# Table of surface energy, band gap and density of states near the Fermi level for films with (100) faces that contain gallium

The values below were calculated, not measured. They cover surface energy, band gap and density of states near the Fermi level for 12 films with (100) faces that contain gallium and were obtained with PBEsol in VASP.

| crystal | crystal structure | film | surface energy (J/m²) | band gap (eV) | DOS within 0.2 eV of the Fermi level (states/eV per atom) |
|---|---|---|---|---|---|
| Al6Ga(100) | C2/m | 4.7 Å | 1.035 | 0.00 | 0.458 |
| CaGa(100) | Cmcm | 5.9 Å | 0.767 | 0.00 | 0.425 |
| Ta3Ga2(100) | P4/mbm | 10.3 Å | 2.960 | 0.00 | 0.666 |
| NbGa3(100) | I4/mmm | 9.4 Å | 1.756 | 0.00 | 0.474 |
| TiGa3(100) | I4/mmm | 3.7 Å | 1.642 | 0.00 | 0.859 |
| ZrGa3(100) | I4/mmm | 5.8 Å | 1.679 | 0.00 | 0.655 |
| Ga3Co(100) | P4_2/mnm | 6.2 Å | 1.726 | 0.00 | 0.777 |
| AlGa2Sb2As(100) | I-4m2 | 5.3 Å | 0.282 | 0.00 | 0.333 |
| GaPt2Sb(100) | Pmn2_1 | 7.6 Å | 1.176 | 0.00 | 0.390 |
| GaNi2Sb(100) | Pmn2_1 | 3.6 Å | 1.232 | 0.00 | 0.820 |
| Ga3SbS4(100) | I4/mmm | 13.5 Å | 0.224 | 0.00 | 0.371 |
| AlGa(100) | Cmmm | 18.2 Å | 0.815 | 0.00 | 0.415 |

On the whole, a higher surface energy went with a higher density of states near the Fermi level in this table. Against this tendency, NbGa3(100) had a higher surface energy than GaNi2Sb(100) (1.756 J/m² and 1.232 J/m²) but a lower density of states near the Fermi level (0.474 states/eV per atom and 0.820 states/eV per atom). Ta3Ga2(100) and TiGa3(100) were a further exception: Ta3Ga2(100) had the higher surface energy (2.960 J/m² against 1.642 J/m²), yet its density of states near the Fermi level was lower than that of TiGa3(100) (0.666 states/eV per atom against 0.859 states/eV per atom). Averaged over the 4 crystals that contain antimony, the surface energy was 0.728 J/m². For the rest it was 1.547 J/m². In surface energy, the table spanned 0.224 J/m² (Ga3SbS4(100)) to 2.960 J/m² (Ta3Ga2(100)). The surface energy was almost equal for NbGa3(100) and Ga3Co(100), at 1.756 J/m² and 1.726 J/m², while the density of states near the Fermi level differed clearly, at 0.474 states/eV per atom and 0.777 states/eV per atom.